### Volume per atom, formation energy and density of states near the Fermi level of crystals of space group Imm2

We calculated the volume per atom, formation energy and density of states near the Fermi level of 10 crystals of space group Imm2 with PBEsol, using VASP 6.6.1, and the results are collected in the following table.

| crystal | volume per atom (Å³) | formation energy (eV/atom) | DOS within 0.2 eV of the Fermi level (states/eV per atom) |
|---|---|---|---|
| Zr3Ge4Sn2C | 25.13 | 0.31 | 0.339 |
| La2GaPt2As | 22.35 | -1.14 | 0.485 |
| Cd2SnSeS2 | 21.89 | -0.48 | 0.146 |
| Cu2GeSe3 | 21.21 | -0.23 | 0.150 |
| NbSi2Ge2C | 17.52 | 0.24 | 0.371 |
| InCuAg | 16.46 | 0.03 | 0.245 |
| Tl2MoB2 | 16.41 | 0.64 | 0.387 |
| SiGeC | 14.14 | 0.40 | 0.112 |
| CoNiIrSi6 | 13.53 | -0.55 | 0.261 |
| Hf2TiCN2 | 11.01 | -1.66 | 0.312 |

The density of states near the Fermi level and the volume per atom appear to be unrelated in this table. Those 3 crystals that contain silicon show a mean volume per atom of 15.06 Å³, whereas the others show 19.21 Å³.